We start from a table of 14 films that contain aluminium. For each one it gives the surface energy and mean nearest-neighbour distance, as calculated with PBE in VASP.

```
crystal               crystal structure    film  surface energy (J/m²)  mean nearest-neighbour distance (Å)
AlSb(100)                         I-4m2   5.5 Å                   0.22                               2.9103
Al3Ga3Sb3As2P(10-10)               P31m  12.5 Å                   0.42                               2.4926
Al4InSb5(11-20)                     R3m   6.7 Å                   0.50                               2.7056
Al2Ga2AsP3(11-20)                   R3m   9.8 Å                   0.76                               2.3737
SrAlGe(11-20)                     P-6m2   4.3 Å                   0.81                               2.7482
MgAl2(0001)                   CdI2 type   7.2 Å                   0.92                               2.9839
ScAlN2(110)                      P4/mmm   8.7 Å                   0.95                               2.0784
Al4GaP5(100)                        I-4   4.4 Å                   1.13                               2.3093
Al6Co(010)                         Immm   5.6 Å                   1.21                               2.5687
AlIn2N3(100)                     Cmc2_1  15.4 Å                   1.42                               1.9867
Al2Ga2C3(11-20)                    R-3m   6.7 Å                   1.48                               1.9740
Al2NiRh(110)                     P4/mmm   8.4 Å                   1.60                               2.4928
Al2Ga2PN3(110)                     Fmm2   4.8 Å                   1.65                               1.8772
Y2ScAlN4(11-20)                     R3m   6.6 Å                   1.71                               2.0617
```

Looking down the mean nearest-neighbour distance column, the largest value belongs to MgAl2(0001) (2.9839 Å) and the smallest to Al2Ga2PN3(110) (1.8772 Å). Here the surface energy and the mean nearest-neighbour distance tend to move in opposite directions. A case that runs against it is MgAl2(0001), whose surface energy of 0.92 J/m² exceeds the 0.42 J/m² of Al3Ga3Sb3As2P(10-10), while its mean nearest-neighbour distance of 2.9839 Å is larger than the value for Al3Ga3Sb3As2P(10-10), 2.4926 Å.